We used VASP with PBE+D3(BJ) to calculate the ionisation energy, band gap and electron affinity of 12 films with (11-20) faces. The table shows the values. The crystal structures had been relaxed beforehand with PBE.

| crystal | crystal structure | film | ionisation energy (eV) | band gap (eV) | electron affinity (eV) |
|---|---|---|---|---|---|
| SnGeSiC(11-20) | P3m1 | 7.5 Å | 4.541 | 0.2 | 4.38 |
| Sr2ClF3(11-20) | R3m | 8.3 Å | 6.402 | 5.0 | 1.41 |
| ZnHgBiBr(11-20) | P3m1 | 7.0 Å | 4.718 | 0.7 | 4.06 |
| RbLuSO(11-20) | R3m | 7.4 Å | 4.254 | 2.4 | 1.82 |
| ZnHgSeS(11-20) | P3m1 | 8.3 Å | 5.850 | 1.3 | 4.51 |
| Cs2O(11-20) | R-3m | 12.8 Å | 2.055 | 0.6 | 1.49 |
| MgCdS2(11-20) | P3m1 | 4.1 Å | 6.440 | 2.9 | 3.52 |
| InBP2(11-20) | P3m1 | 3.7 Å | 5.266 | 0.9 | 4.35 |
| RbKH2(11-20) | R-3m | 6.2 Å | 3.267 | 2.1 | 1.14 |
| AlBiO3(11-20) | R3c | 10.8 Å | 5.725 | 2.4 | 3.36 |
| GaAlAs2(11-20) | R3m | 8.1 Å | 5.169 | 1.1 | 4.05 |
| Al2O3(11-20) | R-3c | 7.2 Å | 6.923 | 3.2 | 3.74 |

In general, a higher ionisation energy goes with a larger band gap, with some exceptions. For InBP2(11-20) and RbLuSO(11-20) the order is not as expected. InBP2(11-20) has a higher ionisation energy (5.266 eV against 4.254 eV) and a smaller band gap (0.9 eV against 2.4 eV). The band gap is largest for Sr2ClF3(11-20) and smallest for SnGeSiC(11-20).